## Calculated density of states near the Fermi level, distance to the site's neighbours and change in volume per atom of point defects in crystals that contain aluminium

Calculations with PBEsol in Quantum ESPRESSO were carried out for 13 point defects in crystals that contain aluminium, and the resulting density of states near the Fermi level, distance to the site's neighbours and change in volume per atom are collected below.

| crystal | crystal structure | defect | DOS within 0.4 eV of the Fermi level (states/eV per atom) | mean distance to neighbours (Å) | change in volume (%) |
|---|---|---|---|---|---|
| NaAlGe | P4/nmm | 25% Hf | 0.44 | 3.1827 | −6.6 |
| Al3Cu2 | P-3m1 | In-doped, cell of 30 atoms | 0.31 | 2.8238 | 4.4 |
| Mn2AlB2 | Cmmm | Fe-doped, cell of 25 atoms | 0.57 | 2.1175 | 0.3 |
| Al4CuPt | R-3m | Si-doped, cell of 24 atoms | 0.33 | 2.7163 | −0.8 |
| AlPt | P2_13 | Pb-doped, cell of 32 atoms | 0.13 | 2.7477 | 2.5 |
| Al2In2PN3 | Pmm2 | 16.7% Ge | 0.26 | 2.3968 | 9.6 |
| Al4Ni3 | R-3m | 16.7% Au | 0.51 | 2.7458 | 4.8 |
| BaAl9Fe2 | P6/mmm | 25% Au | 0.35 | 2.6044 | 3.2 |
| AlRu | P4/mmm | 25% Ga, +3% biaxial strain in the (001) plane | 0.76 | 2.7804 | 0.0 |
| MnAlGe | P4/nmm | 12.5% Si | 0.57 | 2.5521 | −0.7 |
| Al2CoRu | R-3m | Fe-doped, cell of 32 atoms | 0.60 | 2.6846 | 0.4 |
| AlNi | CsCl type | 12.5% Ga | 0.45 | 2.4839 | 0.3 |
| Al7Cu | C2/m | 3.57% Si, −3.6% biaxial strain in the (001) plane | 0.36 | 2.7430 | −0.4 |

Of the crystals listed, NaAlGe with 25% Hf has the largest distance to the site's neighbours, at 3.1827 Å, and Fe-doped Mn2AlB2 the smallest, at 2.1175 Å. A clear connection between the distance to the site's neighbours and the change in volume per atom is not apparent in these data.